## Table of minimum direct gap, ionisation energy and surface energy for films that contain barium

The table below lists the minimum direct gap, ionisation energy and surface energy of 18 films that contain barium, all calculated with PBE in VASP 6.6.1.

\begin{tabular}{lrrrrr}
\hline
crystal & crystal structure & film & minimum direct gap (eV) & ionisation energy (eV) & surface energy (J/m²) \\
\hline
BaClF(100) & P4/nmm & 4.4 Å & 5.69 & 7.41 & 0.3 \\
Ba3SbN(11-20) & P6\_3/mmc & 11.4 Å & 0.23 & 2.26 & 0.5 \\
BaSb2O6(11-20) & P-31m & 8.1 Å & 2.02 & 6.90 & 1.0 \\
BaS2(010) & C2/c & 9.6 Å & 1.76 & 4.40 & 0.5 \\
BaSrZr2O6(100) & I-42m & 5.9 Å & 3.65 & 4.96 & 0.9 \\
Ba2TiO4(001) & I4/mmm & 13.5 Å & 1.95 & 3.20 & 0.3 \\
BaSeS(010) & Cc & 4.9 Å & 1.71 & 5.26 & 0.4 \\
BaCl2(110) & fluorite & 15.5 Å & 4.80 & 6.18 & 0.2 \\
BaPSe3(010) & P2\_1/c & 8.1 Å & 0.21 & 4.33 & 0.4 \\
BaF2(111) & fluorite & 14.5 Å & 6.11 & 7.21 & 0.3 \\
BaSe(110) & rock salt & 18.9 Å & 1.72 & 3.90 & 0.6 \\
BaCd2P2(10-11) & P-3m1 & 10.3 Å & 0.98 & 3.71 & 0.4 \\
BaCuP(11-20) & P6\_3/mmc & 6.3 Å & 0.45 & 3.18 & 0.7 \\
BaYbPBr(11-20) & R3m & 8.9 Å & 1.22 & 3.41 & 0.6 \\
BaAg2SnSe4(001) & I222 & 12.9 Å & 0.62 & 4.83 & 0.2 \\
BaCO3(11-20) & R3m & 5.4 Å & 4.00 & 5.25 & 0.4 \\
Ba2LaNbO6(010) & C2/m & 9.2 Å & 2.09 & 5.02 & 1.0 \\
Ba3ZnP2S(110) & P4/mmm & 13.2 Å & 0.43 & 3.32 & 0.3 \\
\hline
\end{tabular}

On the whole, the ionisation energy rises along with the minimum direct gap: where the minimum direct gap is larger, the ionisation energy is usually higher too. You can see an exception in Ba2TiO4(001) and BaAg2SnSe4(001): Ba2TiO4(001) has the larger minimum direct gap of the two, 1.95 eV compared with 0.62 eV, and still its ionisation energy (3.20 eV) is lower than that of BaAg2SnSe4(001) (4.83 eV). You will find one more exception when you look at BaSrZr2O6(100) and BaSeS(010): the minimum direct gap of BaSrZr2O6(100) is larger, 3.65 eV against 1.71 eV, while its ionisation energy is still lower, 4.96 eV compared with 5.26 eV.